### Calculated density of states near the Fermi level, density and Fermi velocity of crystals of space group P-6m2

Here we give the density of states near the Fermi level, density and Fermi velocity of 10 crystals of space group P-6m2. The values come from PBE calculations in SIESTA.

| crystal | DOS within 0.2 eV of the Fermi level (states/eV per atom) | density (g/cm³) | mean Fermi velocity (×10⁵ m/s) |
|---|---|---|---|
| PtRu3 | 0.9 | 14.489 | 4.818 |
| MgSiN2 | 0.6 | 2.475 | 2.152 |
| AlPb3 | 0.6 | 9.136 | 9.575 |
| VWN2 | 0.5 | 11.372 | 4.282 |
| TiNbSi2 | 0.5 | 5.204 | 5.647 |
| SrPtSb | 0.5 | 8.152 | 6.123 |
| TaMoN2 | 0.5 | 11.912 | 4.661 |
| ZnSiN2 | 0.3 | 4.239 | 4.825 |
| AlWC2 | 0.2 | 8.271 | 7.690 |
| ZrWC2 | 0.2 | 10.758 | 4.842 |

PtRu3 has the highest density in the table, 14.489 g/cm³. MgSiN2 has the lowest, 2.475 g/cm³. For these crystals, the density of states near the Fermi level and the density do not seem to be related.